For this exercise we take 10 films that contain phosphorus and tabulate their band gap and ionisation energy. Every value was calculated with PBEsol, using VASP 6.6.1.

| crystal | crystal structure | film | band gap (eV) | ionisation energy (eV) |
|---|---|---|---|---|
| NaLi5P2(11-20) | P3m1 | 8.6 Å | 1.00 | 3.545 |
| Ba3Zn6As4P2(101) | – | 12 Å, P at the surface | 0.40 | 4.362 |
| Be5Sn5Sb4P6(110) | – | 10 Å, Sb at the surface | 0.43 | 4.640 |
| Ga3Bi2P(100) | Imm2 | 4.2 Å | 0.97 | 4.692 |
| In4SbPN2(100) | – | 8 Å, Sb at the surface | 0.98 | 5.065 |
| In6PN5(10-10) | P31m | 5.5 Å | 0.74 | 5.165 |
| GaIn2P3(100) | I-4m2 | 8.1 Å | 1.11 | 5.191 |
| Al3AsP2(100) | – | 8 Å, As at the surface | 1.22 | 5.656 |
| AlP(110) | zinc blende | 11.6 Å | 1.13 | 5.730 |
| TaPO5(100) | P4/nmm | 12.9 Å | 2.66 | 7.825 |

Looking down the band gap column, the values run from 0.40 eV for Ba3Zn6As4P2(101) up to 2.66 eV for TaPO5(100). Crystals with a higher ionisation energy tend, on the whole, to have a larger band gap as well. Compare In6PN5(10-10) with NaLi5P2(11-20): In6PN5(10-10) has the higher ionisation energy, 5.165 eV as against 3.545 eV, and yet its band gap (0.74 eV) is smaller than that of NaLi5P2(11-20) (1.00 eV).